## Crystals of space group I-4m2 that contain lead and their mean nearest-neighbour distance and formation energy

Listed here are 7 crystals of space group I-4m2 that contain lead with their mean nearest-neighbour distance and formation energy, each obtained from a PBEsol calculation in the unnamed code.

```
crystal    mean nearest-neighbour distance (Å)  formation energy (eV/atom)
GePb                                      2.92                      0.2675
Sn4Pb                                     2.86                      0.0822
Ge4Pb                                     2.54                      0.1621
Si3Ge5Pb2                                 2.48                      0.1944
Si2Ge3Pb                                  2.47                      0.1708
Si4Pb                                     2.43                      0.2524
Si4PbC5                                   1.93                      0.1792
```

Among these crystals, GePb has the highest formation energy (0.2675 eV/atom) and Sn4Pb the lowest (0.0822 eV/atom). As far as this table goes, knowing the mean nearest-neighbour distance says little about the formation energy. Going down the group in Si4Pb 0.2524 eV/atom, Ge4Pb 0.1621 eV/atom, Sn4Pb 0.0822 eV/atom, the formation energy decreases every time.